**Computed maximum shift of a host atom, defect formation energy and gap between filled and empty levels for point defects in crystals that contain magnesium**

This table collects PBEsol results for the maximum shift of a host atom, defect formation energy and gap between filled and empty levels of 10 point defects in crystals that contain magnesium. I performed the calculations with the unnamed code.

\begin{tabular}{lrrrrr}
\hline
crystal & crystal structure & defect & max. shift of a host atom (Å) & defect formation energy (eV) & gap between filled and empty levels (eV) \\
\hline
Mg2SeS & R3m & Se-on-S antisite (site 2 of 2), cell of 32 atoms & 0.113 & 0.40 & 2.674 \\
MgZn2O3 & I-4m2 & O vacancy (next to 4 Zn), −2.4\% biaxial strain in the (001) plane, cell of 29 atoms & 0.231 & 3.69 & 2.311 \\
MgCdSeS & Pmm2 & Mg-on-Cd antisite, cell of 32 atoms & 0.067 & -1.42 & 1.685 \\
MgCdTe2 & R3m & Mg-on-Cd antisite, cell of 28 atoms & 0.024 & -0.89 & 1.426 \\
MgCoGeO4 & Imma & Mg-on-Co antisite, cell of 28 atoms & 0.016 & -4.52 & 0.548 \\
Mg2SnPbSe4 & Pmm2 & Se vacancy (site 3 of 4), cell of 31 atoms & 0.373 & 2.31 & 0.277 \\
Mg2TiGeO6 & R3 & Mg vacancy (site 2 of 2), cell of 39 atoms & 0.119 & 8.98 & 0.000 \\
KMgP & P4/nmm & P interstitial, cell of 25 atoms & 1.107 & 1.83 & 0.000 \\
MgMnCr4Se8 & F-43m & Cr vacancy, cell of 27 atoms & 0.144 & 2.34 & 0.000 \\
MgNb2S4 & Pnnm & H interstitial, cell of 29 atoms & 0.059 & 0.88 & 0.000 \\
\hline
\end{tabular}

At the upper end of the defect formation energy values lies the Mg vacancy in Mg2TiGeO6 with 8.98 eV. At the lower end lies the Mg-on-Co antisite in MgCoGeO4 with -4.52 eV. A higher defect formation energy mostly goes along with a larger maximum shift of a host atom in this set. An exception is found for the Mg vacancy in Mg2TiGeO6 and the P interstitial in KMgP: the defect formation energy of the Mg vacancy in Mg2TiGeO6 is higher (8.98 eV against 1.83 eV), yet its maximum shift of a host atom is smaller (0.119 Å against 1.107 Å).

Defect energies are given for neutral defects, with atoms exchanged with the pure elements.